Comparison of crystals that contain yttrium by calculated mean nearest-neighbour distance and formation energy

The table reports mean nearest-neighbour distance and formation energy for 18 crystals that contain yttrium. These values were not measured but calculated, with MACE-MPA-0 in MACE 0.3.16.

| crystal | mean nearest-neighbour distance (Å) | formation energy (eV/atom) |
|---|---|---|
| Y4SO5 (P2_12_12) | 2.2637 | -3.2992 |
| Y4InAgHg2 (R-3m) | 3.1732 | -0.4683 |
| La4Y2O9 (R3) | 2.3602 | -3.5955 |
| Y2Si2O7 (P2_1/c) | 1.7572 | -3.3930 |
| Y2CO (R-3m) | 2.4857 | -1.8244 |
| YScAl2O6 (P3m1) | 2.0413 | -3.0291 |
| Sr2YInSe5 (Cmc2_1) | 2.8022 | -1.6042 |
| SmYCuO4 (I4mm) | 2.1400 | -2.7928 |
| LaY7H8O8 (P4mm) | 2.2866 | -2.3839 |
| YGe (Cmcm) | 2.8443 | -0.9054 |
| YTaMo4 (F-43m) | 2.8389 | 0.0833 |
| Y3TaO7 (C222_1) | 2.1110 | -3.5643 |
| YSc2BiO6 (P-3m1) | 2.1283 | -3.0749 |
| YIn3As2Br6 (Fmmm) | 2.7546 | -0.7954 |
| YSc2AlO6 (P-6m2) | 2.0340 | -3.3404 |
| ErY3Ni4Sb4 (P-43m) | 2.7490 | -0.9041 |
| Y2TaNbO8 (Immm) | 2.0374 | -3.2299 |
| Y10Si3Ge3 (P-62m) | 2.9489 | -0.7826 |

In most cases, the formation energy is higher where the mean nearest-neighbour distance is larger. An exception to this tendency is provided by La4Y2O9 and YScAl2O6: La4Y2O9 has the larger mean nearest-neighbour distance of the two (2.3602 Å against 2.0413 Å), yet its formation energy (-3.5955 eV/atom) is lower than that of YScAl2O6 (-3.0291 eV/atom). For the remaining crystals the mean formation energy is -0.7681 eV/atom, whereas for the 11 crystals that contain oxygen it is -3.0479 eV/atom.